Crystals that contain carbon: densities

Calculations with r2SCAN+rVV10 in VASP were carried out for 12 crystals that contain carbon, and the resulting densities are tabulated below. Mean atomic masses are taken from the chemical formula and are not results of the calculations.

```
crystal	structure	density (g/cm³)	mean atomic mass (u)
CeCr2Si2C	P4/mmm	6.16	52
ZrC	NiAs type	6.60	52
NbC	rock salt	7.78	52
H4C	I-42m	0.61	3
WC	WC type	15.61	98
SiC	wurtzite	3.23	20
ZrC	rock salt	6.58	52
SiC	zinc blende	3.23	20
H4C	P-42_1c	0.60	3
H4C	I-43m	0.58	3
Be3C	I4/mmm	2.33	10
SiC	P6_3mc	3.23	20
```

Crystals with a higher mean atomic mass tend to have a higher density as well. Averaged over the 3 crystals that contain hydrogen, the density is 0.60 g/cm³. Over the other crystals it is 6.08 g/cm³.